**Computed band gaps for a set of crystals of space group C2/m that contain germanium**

This table collects the band gaps of 15 crystals of space group C2/m that contain germanium. The values come from r2SCAN calculations carried out in VASP 6.6.1. The geometries come from an earlier relaxation with PBE. The column of mean atomic mass derives from composition alone.

<table>
<tr><th>crystal</th><th>mean atomic mass (u)</th><th>band gap (eV)</th></tr>
<tr><td>Si6GeSnO16</td><td>25.7</td><td>3.89</td></tr>
<tr><td>SiGe3O8</td><td>31.2</td><td>2.51</td></tr>
<tr><td>TiGe3O8</td><td>32.8</td><td>2.08</td></tr>
<tr><td>SiGe4SnN8</td><td>39.2</td><td>1.62</td></tr>
<tr><td>Ti4Si3Ge</td><td>43.5</td><td>0.00</td></tr>
<tr><td>SiGe4PbN8</td><td>45.6</td><td>0.77</td></tr>
<tr><td>Ti8Si5Ge3</td><td>46.3</td><td>0.00</td></tr>
<tr><td>MnGeS2</td><td>47.9</td><td>0.54</td></tr>
<tr><td>Hf2SiGeO8</td><td>48.8</td><td>2.11</td></tr>
<tr><td>Co2SiGe</td><td>54.6</td><td>0.00</td></tr>
<tr><td>Ge6SeS5</td><td>56.3</td><td>0.00</td></tr>
<tr><td>CoGe</td><td>65.8</td><td>0.00</td></tr>
<tr><td>SiGeSn2</td><td>84.5</td><td>0.00</td></tr>
<tr><td>Ge2SnTe3</td><td>107.8</td><td>0.28</td></tr>
<tr><td>Pt6Si3Ge</td><td>132.7</td><td>0.00</td></tr>
</table>

- A larger band gap generally goes with a lower mean atomic mass.
- Hf2SiGeO8 and Ti4Si3Ge depart from this. Hf2SiGeO8 has the larger band gap (2.11 eV against 0.00 eV), yet its mean atomic mass is higher (48.8 u against 43.5 u).
- For the 4 entries that contain oxygen, the mean band gap comes to 2.65 eV. For the rest it is 0.29 eV.